Calculated shear modulus and mean nearest-neighbour distance of crystals of space group Imm2

This page gathers shear modulus and mean nearest-neighbour distance for 12 crystals of space group Imm2. None of these numbers are measured. They come from PET-MAD-S 1.6 calculations run in UPET.

```
crystal       shear modulus (GPa)  mean nearest-neighbour distance (Å)
Au2SnTe3                       12                                 2.73
In3Sb2As                       21                                 2.71
Si4GePb                        40                                 2.44
Ga2InAsP2                      40                                 2.42
Al5SbP4                        42                                 2.40
Al6BAs6P                       47                                 2.38
GaIn2As2N                      35                                 2.35
Cu2GeSe2S                      27                                 2.31
Zr2Hf2NbC3N2                  160                                 2.28
SnPb2C3                        64                                 2.22
Al4GaP4N                       56                                 2.19
ScAlGaN3                      146                                 2.06
```

Among these crystals, Zr2Hf2NbC3N2 has the highest shear modulus (160 GPa) and Au2SnTe3 the lowest (12 GPa). Crystals with a larger mean nearest-neighbour distance tend to have a lower shear modulus, though not in every case. The tendency does not hold for Al5SbP4 and Cu2GeSe2S. The mean nearest-neighbour distance of Al5SbP4 is 2.40 Å and that of Cu2GeSe2S is 2.31 Å, but the shear modulus of Al5SbP4 (42 GPa) is higher than that of Cu2GeSe2S (27 GPa). Crystals that contain nitrogen (4 of them) have a mean shear modulus of 99 GPa, whereas the other crystals average 37 GPa.